## Longitudinal speed of sound and elastic constant C11 of crystals of space group P4/nmm

For 11 crystals of space group P4/nmm, I calculated longitudinal speed of sound and elastic constant C11 with PET-OMat-S in UPET, and the table collects them.

```
crystal   longitudinal speed of sound (km/s)  C11 (GPa)
SrAg2As2                                 3.6         82
KMgSb                                    3.6         51
LiBeSb                                   3.8         93
YMnGa                                    4.2         99
NaTiAs                                   4.2         68
CaClF                                    5.2         96
HfNbN                                    5.6        327
LiBeAs                                   5.8        159
MoO3                                     6.4        262
MoSiGe                                   6.8        319
LiBeP                                    7.7        165
```

Mostly, the crystals with a higher elastic constant C11 also show a higher longitudinal speed of sound. An exception shows up with HfNbN, whose elastic constant C11 of 327 GPa is higher than that of LiBeP (165 GPa). Its longitudinal speed of sound, 5.6 km/s, is nonetheless lower than the 7.7 km/s of LiBeP.